Elemental crystals and their density of states near the Fermi level and Fermi velocity

Below, 7 elemental crystals are compared by their density of states near the Fermi level and Fermi velocity. Every entry is a calculated result, obtained with PW91 in FLEUR. The structures were not relaxed at the level used here. They were relaxed beforehand with PBEsol.

| crystal | structure | DOS within 0.2 eV of the Fermi level (states/eV per atom) | mean Fermi velocity (×10⁵ m/s) |
|---|---|---|---|
| Cu | P6_3/mmc | 0.3 | 9.8 |
| Pb | hcp | 0.6 | 10.4 |
| Bi | bcc | 0.6 | 13.7 |
| Ni | bcc | 1.6 | 2.8 |
| Ir | fcc | 0.9 | 8.1 |
| Si | Pm-3m | 0.4 | 13.1 |
| Rb | bcc | 0.9 | 7.3 |

The Fermi velocity ranges from 2.8 ×10⁵ m/s for Ni to 13.7 ×10⁵ m/s for Bi. The density of states near the Fermi level and the Fermi velocity tend to move in opposite directions. Bi and Cu run against this tendency. Bi has the higher density of states near the Fermi level (0.6 states/eV per atom against 0.3 states/eV per atom), yet its Fermi velocity is higher (13.7 ×10⁵ m/s against 9.8 ×10⁵ m/s).